The table that follows gathers 10 crystals that contain zinc together with their densities of states near the Fermi level. The values are not measured but calculated, with PBEsol as implemented in FLEUR. The geometries come from an earlier relaxation with r2SCAN. The mean atomic mass is derived from the formula of each crystal and not from the calculations.

| crystal | structure | mean atomic mass (u) | DOS within 0.2 eV of the Fermi level (states/eV per atom) |
|---|---|---|---|
| Y3Zn2Pd | P4/mmm | 84.0 | 0.705 |
| ZnTe | NiAs type | 96.5 | 0.307 |
| Ba3ZnO | Pm-3m | 98.7 | 1.038 |
| HgZnTe2 | R-3m | 130.3 | 0.603 |
| SrZnCuGe2 | I-4m2 | 72.4 | 0.239 |
| SrTiZnNi2 | Amm2 | 63.7 | 0.861 |
| ZrZnNi4 | F-43m | 65.2 | 0.623 |
| Sr3ZnO | Pm-3m | 68.8 | 0.948 |
| Zn2Al3 | P-3m1 | 42.3 | 0.398 |
| Y3Zn2Au | P4/mmm | 99.1 | 0.828 |

I have looked for a pattern linking mean atomic mass and density of states near the Fermi level in these data and found none that is clear.